# Calculated transverse speed of sound, shear modulus and minimum direct gap of crystals of space group C2/m

The table below collects the transverse speed of sound, shear modulus and minimum direct gap for 16 crystals of space group C2/m. Every value comes from a PBEsol calculation carried out in the unnamed code.

| crystal | transverse speed of sound (km/s) | shear modulus (GPa) | minimum direct gap (eV) |
|---|---|---|---|
| Sc2Al2InN5 | 5.16 | 140 | 1.96 |
| SrCa4O5 | 4.38 | 74 | 3.71 |
| AlGa2Cu3O6 | 3.41 | 69 | 1.34 |
| MgTiO3 | 4.20 | 68 | 2.88 |
| TiO2 | 4.14 | 64 | 3.00 |
| Ca2Ge3O8 | 3.63 | 62 | 3.50 |
| ThHf2O6 | 2.64 | 61 | 5.02 |
| Ce3TiO8 | 2.58 | 45 | 1.83 |
| LaGa2Ag3O6 | 2.33 | 38 | 1.05 |
| ScIn2Cu3O6 | 2.54 | 38 | 1.11 |
| SrCaCd4As4 | 2.27 | 31 | 0.21 |
| Y2Hf2O7 | 2.22 | 30 | 4.49 |
| SnPb3Te4 | 1.89 | 28 | 0.40 |
| In2Ag3BiO6 | 1.90 | 27 | 2.05 |
| Li3Ag5O4 | 1.38 | 12 | 0.85 |
| Cs2NaCuO2 | 1.14 | 5 | 1.06 |

As a rule, though not without exceptions, the crystals whose shear modulus is higher are also those whose transverse speed of sound is higher. One departure from this trend is AlGa2Cu3O6: its shear modulus of 69 GPa is higher than that of TiO2 (64 GPa), yet its transverse speed of sound, 3.41 km/s, is lower than the 4.14 km/s of TiO2. The shear modulus is highest for Sc2Al2InN5, with 140 GPa, and lowest for Cs2NaCuO2, with 5 GPa.